## Computed band gaps for crystals of space group I-4

Using GPAW, PW91 calculations were carried out for 9 crystals of space group I-4. The table holds their calculated band gaps. All structures were taken from prior relaxations with PBEsol. No calculation was needed for the mean atomic mass, which followed from the formula.

```
crystal     mean atomic mass (u)  band gap (eV)
GaInAg2Te4                   114          0.246
AlGa4Sb5                      91          0.329
AlGa4P5                       46          1.633
NaLiGa2Te4                    85          1.645
Al2HgS4                       55          2.243
AlGa4N5                       38          2.337
Al2CdS4                       42          2.922
Si5GeN8                       23          3.678
CaAl2S4                       32          3.965
```

Crystals with a higher mean atomic mass mostly had a smaller band gap. NaLiGa2Te4 (mean atomic mass 85 u, band gap 1.645 eV) and AlGa4P5 (mean atomic mass 46 u, band gap 1.633 eV) did not fit: the crystal with the higher mean atomic mass had the larger band gap.

The mean band gap was 1.238 eV for the 5 crystals that contain gallium and 3.202 eV for all other entries. Across the table, the band gap ranged from 0.246 eV for GaInAg2Te4 to 3.965 eV for CaAl2S4.